# Overview of formation energy and density in crystals that contain silicon

This page collects the formation energy and density of 11 crystals that contain silicon, as calculated with WC in Quantum ESPRESSO. The mean atomic mass was worked out from the formula of each crystal, not from the calculations.

| crystal | structure | formation energy (eV/atom) | density (g/cm³) | mean atomic mass (u) |
|---|---|---|---|---|
| WSi2 | I4/mmm | -0.409 | 9.9 | 80 |
| Cd2SiGeAs4 | I-4 | -0.069 | 5.3 | 78 |
| CdSiAs2 | I-42d | -0.091 | 5.1 | 73 |
| RuSi | P2_13 | -0.681 | 8.3 | 65 |
| Si3Sn | P3m1 | 0.138 | 3.6 | 51 |
| SiGe | NiAs type | 0.286 | 4.7 | 50 |
| CoSi | CsCl type | -0.457 | 6.9 | 44 |
| CoSi | NiAs type | -0.414 | 6.0 | 44 |
| TiMoSi4 | P4/mmm | -0.519 | 5.2 | 43 |
| ZrSiC2 | P6_3mc | 0.003 | 4.5 | 36 |
| SiC2N4 | Pn-3m | -0.227 | 1.2 | 15 |

A higher density tends to go with a lower formation energy, although not in every case. Comparing WSi2 and TiMoSi4 shows an exception. The density is higher for WSi2 (9.9 g/cm³) than for TiMoSi4 (5.2 g/cm³). The formation energy, however, is higher for WSi2 (-0.409 eV/atom) than for TiMoSi4 (-0.519 eV/atom). Likewise, SiGe and SiC2N4 do not follow the trend. The density of SiGe is higher, at 4.7 g/cm³ against 1.2 g/cm³ for SiC2N4, yet the formation energy of SiGe, 0.286 eV/atom, is higher than that of SiC2N4, -0.227 eV/atom.